## Point defects in crystals that contain platinum: maximum atomic spin moment, distance to the site's neighbours and change in volume per atom

Below are calculated values of maximum atomic spin moment, distance to the site's neighbours and change in volume per atom for 9 point defects in crystals that contain platinum. The calculations used PBEsol in VASP.

| crystal | crystal structure | defect | max. spin moment of an atom (μB) | mean distance to neighbours (Å) | change in volume (%) |
|---|---|---|---|---|---|
| MnPt7 | Fm-3m | Co-doped, cell of 32 atoms | 3.8 | 2.7402 | -0.4 |
| Al3NiPtRh | P4mm | 8.33% Fe | 2.9 | 2.7013 | -0.3 |
| Fe5Ni3Pt2 | P4/mmm | 10% Ru | 2.8 | 2.6616 | 0.9 |
| FeNi5Pt2 | P4/mmm | 20% Pd | 2.9 | 2.6330 | 4.6 |
| Fe6PdPt | P4/mmm | 4.17% Ru | 2.7 | 2.5966 | 0.2 |
| Co3Cu3Pt2 | P4mm | 12.5% Ir | 1.7 | 2.5740 | -0.2 |
| NiCu8Pt3 | Pmmm | 6.25% Co | 1.9 | 2.5721 | -0.2 |
| Rb2PtCl6 | Fm-3m | 16.7% Se | 0.5 | 2.4144 | 0.3 |
| Sr4PtO6 | R-3c | Fe-doped, cell of 44 atoms | 1.7 | 1.9494 | -1.0 |

Crystals with a larger maximum atomic spin moment mostly have a larger distance to the site's neighbours as well. The tendency has exceptions. FeNi5Pt2 with 20% Pd has a larger maximum atomic spin moment than Fe5Ni3Pt2 with 10% Ru, at 2.9 μB against 2.8 μB. Yet its distance to the site's neighbours is smaller, at 2.6330 Å against 2.6616 Å.